Table of formation energy and band gap, crystals that contain lithium

Set: 10 crystals that contain lithium. Quantities: formation energy and band gap. Source: PBEsol calculations in Quantum ESPRESSO. The mean atomic mass is not a calculated result. It follows from the formula.

\begin{tabular}{lrrrr}
\hline
crystal & structure & formation energy (eV/atom) & band gap (eV) & mean atomic mass (u) \\
\hline
CaLiAlF6 & P312 & -3.594 & 7.793 & 20.9 \\
Li2H2SO5 & P2\_1 & -1.734 & 5.846 & 12.8 \\
Li6PClO5 & F-43m & -2.247 & 5.485 & 14.5 \\
NaLiSc2Hf4O12 & Pm & -3.317 & 4.072 & 51.3 \\
Li2VCo3O8 & R-3m & -1.668 & 0.240 & 26.4 \\
Li3TiAl2O6 & C2/m & -2.697 & 0.000 & 18.2 \\
Sr2Li2AlSn & P6\_3mc & -0.327 & 0.000 & 55.8 \\
Li2CoNiO4 & I-4m2 & -1.394 & 0.000 & 24.4 \\
Ba6LiBiN2 & P-6m2 & -0.563 & 0.000 & 106.8 \\
CaLiY6 & P-6m2 & 0.169 & 0.000 & 72.6 \\
\hline
\end{tabular}

A higher formation energy usually goes with a smaller band gap in this table. The trend fails for Li2VCo3O8 against Li3TiAl2O6. Formation energy: −1.668 eV/atom and −2.697 eV/atom. Band gap: 0.240 eV and 0.000 eV. The band gap of Li2VCo3O8 is larger despite the higher formation energy.

Band gaps from PBEsol tend to be smaller than measured band gaps.